11 films with (001) faces, each with its work function and density of states near the Fermi level. The numbers come from my PBE calculations in SIESTA 5.4.2. The geometries come from an earlier PBEsol relaxation.

| crystal | crystal structure | film | work function (eV) | DOS within 0.2 eV of the Fermi level (states/eV per atom) |
|---|---|---|---|---|
| W(001) | bcc | 6.3 Å | 3.5 | 1.18 |
| Ru2Si(001) | Pnma | 11.1 Å | 4.5 | 0.82 |
| TiAl2(001) | I4_1/amd | 12.1 Å | 4.0 | 0.47 |
| NiSbS(001) | P2_13 | 8.8 Å | 4.5 | 0.45 |
| Sr2CrO4(001) | I4/mmm | 12.5 Å | 2.2 | 0.39 |
| AlAs(001) | rock salt | 10.5 Å | 4.8 | 0.37 |
| WSiGe(001) | C2/m | 18.1 Å | 4.7 | 0.36 |
| Hf3S4(001) | C2/m | 5.6 Å | 3.6 | 0.35 |
| TaC(001) | rock salt | 6.7 Å | 3.3 | 0.32 |
| HfSi2(001) | Cmcm | 9.1 Å | 4.1 | 0.29 |
| Ag2Au3(001) | Immm | 7.2 Å | 4.1 | 0.27 |

The density of states near the Fermi level and the work function show no clear connection here. The 3 crystals that contain silicon have a mean work function of 4.4 eV. The others average 3.8 eV. AlAs(001) has the largest work function in the table, 4.8 eV. Sr2CrO4(001) has the smallest, 2.2 eV.